# Table of effective electron mass and effective hole mass for crystals of three elements

Below are the effective electron mass and effective hole mass of 15 crystals of three elements. They were calculated, not measured. The method was PBEsol+D3(BJ), and the program was GPAW. The crystal structures had been relaxed with PBEsol before these calculations. The mean atomic mass is not a result of the calculations. It follows from the formula.

| crystal | electron mass (mₑ) | mean atomic mass (u) | hole mass (mₑ) |
|---|---|---|---|
| Al2InSb3 (P3m1) | 0.05 | 89.01 | 0.11 |
| Al2InAs3 (P3m1) | 0.07 | 65.59 | 0.16 |
| MgZnSe2 (R3m) | 0.12 | 61.91 | 0.30 |
| KInSe2 (R-3m) | 0.14 | 77.97 | 0.53 |
| Zn4SeS3 (P-43m) | 0.15 | 54.58 | 0.32 |
| Na4HgP2 (R-3m) | 0.22 | 50.64 | 0.73 |
| NaLiSe2 (P6_3/mmc) | 0.28 | 46.97 | 0.66 |
| B2SbP (P-4m2) | 0.30 | 43.59 | 0.24 |
| Al3AsP2 (P3m1) | 0.31 | 36.30 | 0.31 |
| Al2AsP (Pmn2_1) | 0.32 | 39.96 | 0.37 |
| ZnSiAs2 (I-42d) | 0.34 | 60.83 | 0.15 |
| Si3Ge3N8 (Pm) | 0.37 | 29.59 | 1.17 |
| Ca2PI (R-3m) | 0.43 | 59.51 | 0.64 |
| AlBN2 (P3m1) | 0.47 | 16.45 | 0.81 |
| KClO3 (P2_1/m) | 1.99 | 24.51 | 5.95 |

The effective hole mass ranges from 0.11 mₑ for Al2InSb3 to 5.95 mₑ for KClO3. Where the effective hole mass is larger, the mean atomic mass is mostly lower.

An exception appears with KInSe2 and B2SbP. With 0.53 mₑ, KInSe2 has the larger effective hole mass, while B2SbP has 0.24 mₑ. The mean atomic mass of KInSe2, 77.97 u, is higher than the 43.59 u of B2SbP. The tendency also fails for Na4HgP2 relative to Al3AsP2. Here Na4HgP2 is the crystal with the larger effective hole mass, 0.73 mₑ as opposed to 0.31 mₑ. Its mean atomic mass, however, is higher than that of Al3AsP2, with 50.64 u as opposed to 36.30 u.